## Lattice parameter a and Debye temperature for crystals of space group P312

For 10 crystals of space group P312, the lattice parameter a and Debye temperature were calculated in VASP 6.6.1 at the r2SCAN level and are listed in the table.

```
crystal	a (Å)	elastic Debye temperature (K)
TaPbAsO6	5.1542	357
NbPbAsO6	5.1847	372
PbSbAsO6	5.1137	393
GaWBiO6	5.1718	406
GaBiTeO6	5.1679	438
Ta6CN2	5.3314	443
GaBiSeO6	5.0194	468
GaBiSO6	4.8863	503
TaAl10W	4.9067	553
Al10WMo	4.8653	617
```

The highest Debye temperature in the table belongs to Al10WMo (617 K), the lowest to TaPbAsO6 (357 K). Crystals with a higher Debye temperature mostly have a smaller lattice parameter a. Compare Ta6CN2 and TaPbAsO6: the Debye temperature of Ta6CN2 is higher (443 K against 357 K), while its lattice parameter a of 5.3314 Å is larger than the 5.1542 Å of TaPbAsO6.

Calculations of this kind do not show whether all of these crystals can be made. Some exist only on paper.